### Maximum atomic spin moment and band gap for a set of crystals of space group R-3

For this exercise I calculated the maximum atomic spin moment and band gap of 9 crystals of space group R-3 with HSE06, running VASP, and collected the results in the table below. All calculations start from structures relaxed with another method, r2SCAN. The formula alone fixes the mean atomic mass, so this column does not depend on the calculations.

<table>
<tr><th>crystal</th><th>mean atomic mass (u)</th><th>max. spin moment of an atom (μB)</th><th>band gap (eV)</th></tr>
<tr><td>ZrMnO3</td><td>38.8</td><td>4.57</td><td>4.50</td></tr>
<tr><td>CrGeO3</td><td>34.5</td><td>2.84</td><td>1.73</td></tr>
<tr><td>MnSnO3</td><td>44.3</td><td>4.57</td><td>2.39</td></tr>
<tr><td>MnGeO3</td><td>35.1</td><td>4.56</td><td>3.57</td></tr>
<tr><td>VCrF6</td><td>27.1</td><td>2.90</td><td>3.66</td></tr>
<tr><td>AlIn2RuO6</td><td>45.4</td><td>0.88</td><td>1.45</td></tr>
<tr><td>Sc2AlRuO6</td><td>31.4</td><td>0.89</td><td>2.17</td></tr>
<tr><td>MnSiO3</td><td>26.2</td><td>4.55</td><td>5.28</td></tr>
<tr><td>TiMnO3</td><td>30.2</td><td>4.53</td><td>3.38</td></tr>
</table>

The largest band gap in the table belongs to MnSiO3 (5.28 eV), the smallest to AlIn2RuO6 (1.45 eV). On the whole, maximum atomic spin moment rises with band gap in this table, though not in every case. Not every pair fits. The maximum atomic spin moment of VCrF6 is smaller than that of MnSnO3 (2.90 μB against 4.57 μB), although the band gap of VCrF6 is larger (3.66 eV against 2.39 eV). I find a steady decrease in the band gap along MnSiO3 5.28 eV, MnGeO3 3.57 eV, MnSnO3 2.39 eV, a series in which just one element moves down a group. Averaged over the 5 crystals that contain manganese, the band gap is 3.82 eV, against 2.25 eV for the rest.